Crystals of space group P6/mmm: bulk modulus, volume per atom, minimum optical phonon frequency and entropy at 298 K

This table lists bulk modulus, volume per atom, minimum optical phonon frequency and entropy at 298 K for 11 crystals of space group P6/mmm, all calculated with PET-OMAD-S in UPET 0.3.1.

| crystal | bulk modulus (GPa) | volume per atom (Å³) | min. optical phonon at Γ (cm⁻¹) | entropy at 298 K (J/(K·mol of atoms)) |
|---|---|---|---|---|
| CaZn5 | 70 | 16.7 | 79.2 | 37.5 |
| LaZn5 | 78 | 17.3 | 78.5 | 40.5 |
| YZn5 | 88 | 16.2 | 78.9 | 36.9 |
| CaPd5 | 135 | 17.5 | 59.9 | 36.9 |
| MgB2 | 153 | 9.5 | 325.2 | 11.3 |
| ZrB2 | 221 | 10.1 | 441.5 | 12.7 |
| HfB2 | 226 | 9.8 | 417.6 | 15.3 |
| TiB2 | 242 | 8.4 | 503.1 | 9.2 |
| NbB2 | 253 | 9.1 | 402.5 | 13.6 |
| TaB2 | 268 | 9.0 | 388.8 | 16.2 |
| VB2 | 283 | 7.7 | 459.8 | 10.7 |

Bulk modulus and volume per atom mostly pull in opposite directions in this table. CaPd5 and CaZn5 don't follow the trend. The bulk modulus of CaPd5 is 135 GPa, that of CaZn5 70 GPa, yet CaPd5 has the larger volume per atom: 17.5 Å³ against 16.7 Å³. The range of bulk modulus runs from 70 GPa for CaZn5 up to 283 GPa for VB2.